We calculated the lattice parameter a, Debye temperature and shear modulus for 11 crystals of space group P2 that contain oxygen with SevenNet-0 in SevenNet, and the results are listed below.

```
crystal     a (Å)  elastic Debye temperature (K)  shear modulus (GPa)
CdCuW2O8    4.895                            288                   30
ScCuW2O8    4.837                            330                   35
ZrHfGe2O8   5.450                            355                   36
ZrHfTiGeO8  5.479                            379                   39
MgCdW2O8    4.919                            364                   45
YScTaNbO8   4.995                            412                   48
Nb2GaInO8   4.778                            446                   54
YScTa2O8    4.985                            403                   54
LuScTaNbO8  4.933                            409                   56
TaNbIn2O8   4.907                            409                   56
Zr3HfO8     4.989                            449                   62
```

If you compare the lattice parameter a with the Debye temperature, no clear pattern shows up in this table. The crystals that contain zirconium, 3 in all, have a mean lattice parameter a of 5.306 Å, while the other crystals have a mean of 4.906 Å.